PET-MAD-S 1.6 calculations in UPET 0.3.1 supplied the change in volume per atom and distance to the site's neighbours of the 16 point defects in crystals that contain silicon in the following table.

\begin{tabular}{lrrrr}
\hline
crystal & crystal structure & defect & change in volume (\%) & mean distance to neighbours (Å) \\
\hline
AgIrSi2 & Pmn2\_1 & 25\% Co & -2.3 & 2.63 \\
Si2GeC & R3m & 14.3\% P & -1.1 & 2.03 \\
Si7Sn & Amm2 & Al-doped, cell of 32 atoms & -0.9 & 2.41 \\
SrSi2 & I4\_1/amd & La-doped, cell of 30 atoms & -0.8 & 3.29 \\
Si5Ge & Cmc2\_1 & P-doped, cell of 36 atoms & -0.4 & 2.37 \\
WMoSi3Ge & Cm & 25\% Ga & -0.1 & 2.65 \\
ThPd2Si2 & I4/mmm & Li-doped, cell of 25 atoms & 0.0 & 2.51 \\
Si & R-3m & Ge-doped, +1\% biaxial strain in the (111) plane, cell of 32 atoms & 0.2 & 2.41 \\
Si2Ge2C & R3m & 25\% Ga & 0.4 & 1.99 \\
SnGeSiC & R3m & Ga-doped, cell of 28 atoms & 0.6 & 1.99 \\
WSiC2 & R3m & 14.3\% Ga & 1.8 & 2.01 \\
TiSi2 & P6\_222 & Zr-doped, cell of 27 atoms & 2.4 & 2.75 \\
Si8GeC7 & Pm & 14.3\% B & 2.6 & 2.01 \\
Si4Ge & R-3m & 12.5\% As & 2.6 & 2.48 \\
Si2Ge3Sn & P3m1 & 16.7\% Sb & 5.5 & 2.72 \\
MoSi2C3 & P3m1 & 25\% In & 8.3 & 2.17 \\
\hline
\end{tabular}

Whether the change in volume per atom is high or low tells little about the distance to the site's neighbours of these crystals. The change in volume per atom ranges from −2.3 % for AgIrSi2 with 25% Co to 8.3 % for MoSi2C3 with 25% In.